**Worked example: refractive index at 193 nm and refractive index at 589 nm of crystals that contain tin**

The refractive index at 193 nm and refractive index at 589 nm of 9 crystals that contain tin appear in the table that follows. They come from calculations with PBEsol, carried out in GPAW. The mean atomic mass listed here is fixed by the formula and is not part of the computed data.

```
crystal       structure  mean atomic mass (u)  refractive index at 193 nm  refractive index at 589 nm
ZnIn2SnSb4         Amm2                 112.6                       0.749                       4.056
TiSnCl6           Fm-3m                  47.4                       1.008                       2.949
CdSnP2            P-4m2                  73.3                       1.180                       3.450
TiSnBr6           Fm-3m                  80.8                       1.400                       4.202
Cu2HgSnSe4          I-4                  95.3                       1.855                       3.036
Ag2HgSnSe2S2       Fmm2                  94.6                       1.951                       2.752
Cu2ZnSnS4          Ama2                  54.9                       2.113                       2.759
Cu2HgSnS4           I-4                  71.8                       2.168                       3.005
SrSnO3           I4/mcm                  50.9                       2.472                       2.271
```

No crystal in the table exceeds the refractive index at 589 nm of TiSnBr6, which is 4.202, and none falls below that of SrSnO3, which is 2.271. The refractive index at 589 nm and the refractive index at 193 nm broadly move in opposite directions: the crystals with a higher refractive index at 589 nm are, for the most part, those with a lower refractive index at 193 nm. Compare TiSnBr6 with TiSnCl6. The refractive index at 589 nm of TiSnBr6 is higher (4.202 against 2.949), while its refractive index at 193 nm is higher (1.400 against 1.008). With refractive indices at 589 nm of 2.949 and 3.005, TiSnCl6 and Cu2HgSnS4 are close in refractive index at 589 nm. Their refractive indices at 193 nm, however, are 1.008 and 2.168 respectively.